PW91 calculations in GPAW 26.7.0 supplied the mean nearest-neighbour distances of the 9 crystals that contain zinc in the following table. The mean atomic mass is not a calculated result. It follows directly from the chemical formula.

| crystal | mean nearest-neighbour distance (Å) | mean atomic mass (u) |
|---|---|---|
| MgZnO2 (Pmc2_1) | 1.9847 | 30.42 |
| ZnCdSeS (R3m) | 2.4344 | 72.21 |
| ZnHgSiS4 (I-4) | 2.2430 | 60.33 |
| YZn (CsCl type) | 3.0919 | 77.14 |
| LiZn (Cmmm) | 2.6372 | 36.16 |
| BaZn2Ga2 (P4/nmm) | 2.8306 | 81.51 |
| ZnGa2O4 (spinel) | 2.0041 | 38.40 |
| MgZnGa4O8 (F-43m) | 2.0021 | 35.47 |
| ZnCd (WC type) | 2.8983 | 88.89 |

The mean nearest-neighbour distance ranges from 1.9847 Å for MgZnO2 to 3.0919 Å for YZn. On the whole, the mean nearest-neighbour distance is larger where the mean atomic mass is higher. A departure from this is found for ZnHgSiS4 and LiZn. Although the mean atomic mass of ZnHgSiS4 is higher (60.33 u versus 36.16 u), its mean nearest-neighbour distance is smaller (2.2430 Å versus 2.6372 Å). LiZn and MgZnGa4O8 are close in mean atomic mass, at 36.16 u and 35.47 u, yet distinctly apart in mean nearest-neighbour distance, at 2.6372 Å and 2.0021 Å.